The table below lists layer spacing and band gap for 7 sheets that contain arsenic. All values are calculated, using rVV10 in the unnamed code.

```
crystal,form,layer spacing (Å),band gap (eV)
Sn2AsPCl2,3 layers,6.39,0.000
Ga2AsI,2 layers,7.60,0.000
PbAs2Te2Se2,2 layers,13.46,0.420
GaAsP2Se6,4 layers,6.66,0.544
As2Te2S,"parallel, Te over S",9.72,0.676
Cd2AsPSe6,4 layers,6.72,0.744
Ge3As2P,2 layers,6.73,0.747
```

There is no clear trend between layer spacing and band gap in these crystals.